The table lists Young's modulus, minimum optical phonon frequency and elastic constant C12 for 8 crystals of three elements. All values were calculated with SG4 in VASP 6.6.1.

```
crystal    structure  Young's modulus (GPa)  min. optical phonon at Γ (cm⁻¹)  C12 (GPa)
Hg3PbTe4       P-43m                  12.57                               11       32.9
Sc2GaAg       P4/mmm                 103.62                               15       30.1
Ga2In5As7        R3m                  70.98                               25       40.5
Sc2GaCu       P4/mmm                 120.71                               25       27.5
ScCuSe2        I-42d                  15.70                               28       58.0
Sc2AlGa       P4/mmm                 101.41                               37        0.2
Sc2ZnGa       P4/mmm                 123.00                               64        9.3
Ca2MgO3        P-3m1                 196.84                              163       78.3
```

The trend is positive. A higher Young's modulus usually comes with a higher minimum optical phonon frequency. Sc2GaAg and ScCuSe2 form an exception. Sc2GaAg has a higher Young's modulus (103.62 GPa against 15.70 GPa). Its minimum optical phonon frequency is lower all the same (15 cm⁻¹ against 28 cm⁻¹). The minimum optical phonon frequency spans from 11 cm⁻¹ for Hg3PbTe4 to 163 cm⁻¹ for Ca2MgO3.